Films with (11-20) faces that contain tin compared by band gap, ionisation energy and electron affinity

Listed below are 13 films with (11-20) faces that contain tin, each with its band gap, ionisation energy and electron affinity, all calculated with HSE06 as implemented in VASP. Prior to these calculations, all structures were relaxed with PBEsol.

```
crystal,crystal structure,film,band gap (eV),ionisation energy (eV),electron affinity (eV)
Sn2PbS3(11-20),P-3m1,8.2 Å,1.44,4.7,3.3
KSn2AsBr2(11-20),P-6m2,4.2 Å,1.80,4.8,3.0
Ge4SnTe4S(11-20),R3m,6.3 Å,0.76,4.9,4.2
Sn2PbSe3(11-20),P-3m1,4.2 Å,1.76,5.1,3.3
GeSn2Te2S(11-20),P3m1,4.2 Å,1.55,5.1,3.5
Si2GeSn(11-20),R3m,"6.1 Å, H-capped",2.14,5.1,3.0
Si3Sn(11-20),P3m1,"8.0 Å, H-capped",2.21,5.1,2.9
Si3Ge2Sn(11-20),P3m1,"4.0 Å, H-capped",2.76,5.5,2.7
Si5Sn(11-20),P3m1,"4.0 Å, H-capped",2.80,5.5,2.7
SiSnC(11-20),P3m1,3.6 Å,1.77,5.6,3.8
SnC(11-20),wurtzite,"5.3 Å, H-capped",3.92,5.6,1.6
MgSnN2(11-20),R3m,5.1 Å,1.06,5.7,4.6
CsRbSnF6(11-20),P3m1,12.4 Å,7.35,9.7,2.4
```

In general, the electron affinity decreases as the band gap increases, although the correspondence is not strict. SiSnC(11-20) departs from this tendency. Its band gap is larger than that of Sn2PbS3(11-20) (1.77 eV against 1.44 eV), yet its electron affinity is larger (3.8 eV against 3.3 eV). MgSnN2(11-20) stands at the upper end of the range, with an electron affinity of 4.6 eV, and SnC(11-20) at the lower end, with 1.6 eV.